# Computed band gap, density of states near the Fermi level and interlayer binding energy for sheets that contain selenium

Calculations with PBE+D3(BJ) in VASP provided the band gap, density of states near the Fermi level and interlayer binding energy of the 12 sheets that contain selenium listed here.

| crystal | form | band gap (eV) | DOS within 0.2 eV of the Fermi level (states/eV per atom) | binding energy of the two layers (J/m²) |
|---|---|---|---|---|
| PtTeSe | parallel, Te over Te | 0.000 | 0.2 | 0.706 |
| Pt2TeSe | parallel, Se over Pt | 0.000 | 0.6 | 0.695 |
| TaSe2 | turned 180°, Se over Se | 0.000 | 0.8 | 0.381 |
| SnTeSe | parallel, Te over Te | 0.000 | 0.3 | 0.403 |
| TaSeS | turned 180°, Se over S | 0.000 | 0.8 | 0.378 |
| TiTeSe | parallel, Se over Ti | 0.000 | 0.4 | 0.476 |
| TiSe2 | turned 180°, Se over a deeper Se | 0.000 | 0.3 | 0.485 |
| NbSe2 | turned 180°, Se over Nb | 0.000 | 0.9 | 0.536 |
| NbSeS | turned 180°, Se over a hollow | 0.000 | 0.9 | 0.588 |
| TiSeS | turned 180°, Se over Se | 0.000 | 0.3 | 0.477 |
| GaIn2Se4 | turned 180°, Se over In | 0.000 | 0.4 | 0.304 |
| ZrTeSe | parallel, Se over Te | 0.000 | 0.3 | 0.300 |

Within this set, knowing the density of states near the Fermi level of a crystal says little about its interlayer binding energy. Among these crystals, the interlayer binding energy is highest for PtTeSe, at 0.706 J/m², and lowest for ZrTeSe, at 0.300 J/m².